## Mean nearest-neighbour distance, maximum zone-centre phonon frequency without LO shift and Young's modulus of crystals that contain tin

The table below lists the mean nearest-neighbour distance, maximum zone-centre phonon frequency without LO shift and Young's modulus of 10 crystals that contain tin, all calculated with PBEsol in the unnamed plane-wave code.

| crystal | structure | mean nearest-neighbour distance (Å) | max. phonon at Γ, no LO shift (cm⁻¹) | Young's modulus (GPa) |
|---|---|---|---|---|
| Mg4SiSnO8 | F-43m | 1.8726 | 777.4 | 205.50 |
| KLaSn2O6 | P4/mmm | 2.1833 | 732.2 | 222.35 |
| ZnSnO3 | R3c | 2.0044 | 668.6 | 201.52 |
| Cu2ZnSnS4 | I-42m | 2.2992 | 343.3 | 81.89 |
| NiCu2Sn | Amm2 | 2.5630 | 240.2 | 139.32 |
| Sn5PbS6 | C2/m | 2.8507 | 227.8 | 82.28 |
| Pd5Sn | R32 | 2.7665 | 210.9 | 142.43 |
| CoNiSn2 | P4/mmm | 2.6959 | 187.2 | 63.10 |
| In3Sn | Cm | 2.8567 | 159.3 | 33.15 |
| Sn5Te4Se | I4/mmm | 3.0680 | 127.5 | 71.71 |

At one end of the range sits KLaSn2O6, whose Young's modulus is 222.35 GPa, and at the other end sits In3Sn, with 33.15 GPa. On the whole, crystals with a higher maximum zone-centre phonon frequency without LO shift also tend to have a higher Young's modulus, although the trend is not without exceptions. A counterexample is Cu2ZnSnS4, whose maximum zone-centre phonon frequency without LO shift (343.3 cm⁻¹) is higher than that of Pd5Sn (210.9 cm⁻¹) but whose Young's modulus (81.89 GPa) is lower than the value for Pd5Sn (142.43 GPa). For the 3 crystals that contain oxygen, the mean Young's modulus comes to 209.79 GPa, and for the rest it comes to 87.70 GPa.